# Band gap and volume per atom computed for crystals of space group C2/c

This section treats 14 crystals of space group C2/c. The table gives their band gap and volume per atom, each computed with PBE in VASP 6.6.1.

| crystal | band gap (eV) | volume per atom (Å³) |
|---|---|---|
| Zr2NbN3 | 0.00 | 11.68 |
| PtRu2 | 0.00 | 14.34 |
| HfTiVN3 | 0.00 | 10.17 |
| HfTaMoC3 | 0.00 | 11.33 |
| CuSbS2 | 1.03 | 21.87 |
| LiAuO2 | 1.17 | 13.59 |
| AgSbS2 | 1.35 | 24.67 |
| AuSbS2 | 1.36 | 30.25 |
| Si2SnO6 | 3.02 | 12.60 |
| CdP2O6 | 3.91 | 13.55 |
| LaTaO4 | 4.07 | 14.07 |
| Li2HfO3 | 4.44 | 10.15 |
| La2SO6 | 4.75 | 14.00 |
| Li4B2O5 | 4.94 | 9.13 |

The volume per atom does not follow the band gap in any evident way here. For the 3 crystals that contain antimony, the volume per atom averages 25.60 Å³. The remaining crystals average 12.24 Å³. Among these crystals, AuSbS2 has the largest volume per atom, 30.25 Å³, and Li4B2O5 the smallest, 9.13 Å³.